For 12 crystals that contain sulfur, we calculate the densities of states near the Fermi level with TPSS, running the calculations in VASP, and collect the results in the table below. We take the structures as relaxed with r2SCAN and do not relax them again. The mean atomic mass is simple arithmetic on the formula, not an output of the calculations.

```
crystal      structure  mean atomic mass (u)  DOS within 0.2 eV of the Fermi level (states/eV per atom)
TaNbS8            P422                 53.03                                                      0.205
Zr2CS         P6_3/mmc                 56.63                                                      0.210
Zn3Se2S           Immm                 64.36                                                      0.229
BiSbS3            Immm                 85.38                                                      0.237
Cu2HgPbSeS3         Cm                 88.75                                                      0.270
OsS2            rutile                 84.78                                                      0.274
ZrHfSnS6          P3m1                 64.53                                                      0.374
TlCu4S3         P4/mmm                 69.34                                                      0.468
RbCu4S3         P4/mmm                 54.48                                                      0.488
Rh3Pb2S2          R-3m                112.46                                                      0.542
CuSbS2             R3m                 62.36                                                      0.559
ZrMoS4            Cmmm                 52.57                                                      0.772
```

In these crystals, the density of states near the Fermi level does not follow the mean atomic mass in any clear way. The density of states near the Fermi level ranges from 0.205 states/eV per atom for TaNbS8 up to 0.772 states/eV per atom for ZrMoS4. Similar mean atomic masses do not guarantee similar densities of states near the Fermi level. TaNbS8 has 53.03 u and 0.205 states/eV per atom, while ZrMoS4 has 52.57 u and 0.772 states/eV per atom.